## Crystals of space group C222 that contain phosphorus and their lattice parameter b, lattice parameter a and density

Below are lattice parameter b, lattice parameter a and density of 6 crystals of space group C222 that contain phosphorus, calculated with PBEsol using GPAW 26.7.0. Mean atomic masses come straight from the formulas, not from the calculations.

```
crystal      mean atomic mass (u)  b (Å)  a (Å)  density (g/cm³)
AlIn4BBi4P2                116.24  18.64  6.126            6.620
In3As2P                     87.55  18.01  6.008            5.361
Ga3AsP2                     57.67  16.65  5.551            4.479
Al2B4PN5                    16.52  12.29  4.032            3.300
Al2B4P5N                    22.17  14.63  4.576            2.860
Al3AsP2                     36.30  16.63  5.544            2.830
```

Here the order by lattice parameter b is identical to the order by lattice parameter a.